# Results for point defects in crystals that contain oxygen: gap between filled and empty levels, maximum atomic spin moment and change in volume per atom

This table holds calculated gap between filled and empty levels, maximum atomic spin moment and change in volume per atom for 16 point defects in crystals that contain oxygen. The calculations were done in the unnamed plane-wave code at the r2SCAN+D3(BJ)-ATM level.

```
crystal   crystal structure                      defect  gap between filled and empty levels (eV)  max. spin moment of an atom (μB)  change in volume (%)
TiO2               P4_2/mnm   H-doped, cell of 24 atoms                                       0.0                             0.168                 0.702
CaO               rock salt  As-doped, cell of 32 atoms                                       0.0                             0.465                 5.917
Ba3SiO5              I4/mcm   B-doped, cell of 72 atoms                                       0.0                             0.078                -1.015
NbAlO4                 C2/m  Cd-doped, cell of 36 atoms                                       0.6                             0.373                 4.014
Ta2O5                  Pmmn                        5% C                                       0.8                             0.027                 1.349
MgO               rock salt  Se-doped, cell of 54 atoms                                       1.3                             0.689                 2.728
YTaO4                  C2/c                    12.5% Mo                                       0.9                             0.546                -0.054
SrTiO3               I4/mcm  Mo-doped, cell of 40 atoms                                       0.0                             0.931                 0.834
BeO                P4_2/mnm  Au-doped, cell of 64 atoms                                       0.6                             0.452                 3.642
In2Ge2O7               C2/m   B-doped, cell of 33 atoms                                       1.0                             0.400                -3.528
ZrSiO4             I4_1/amd   B-doped, cell of 48 atoms                                       0.3                             0.181                -1.207
Y2O3                   Ia-3   H-doped, cell of 40 atoms                                       1.0                             0.057                 0.227
SnO2               P4_2/mnm  Ir-doped, cell of 24 atoms                                       0.4                             0.561                -1.239
KNbO3                  Amm2   N-doped, cell of 40 atoms                                       0.8                             0.669                 0.616
SrHfO3               I4/mcm  Na-doped, cell of 30 atoms                                       0.0                             0.092                -0.143
Sr3V2O8                R-3m  Na-doped, cell of 26 atoms                                       0.0                             0.164                -0.690
```

The change in volume per atom does not follow the maximum atomic spin moment in any clear way here. No crystal in the table exceeds the change in volume per atom of As-doped CaO, which is 5.917 %, and none falls below that of B-doped In2Ge2O7, which is -3.528 %.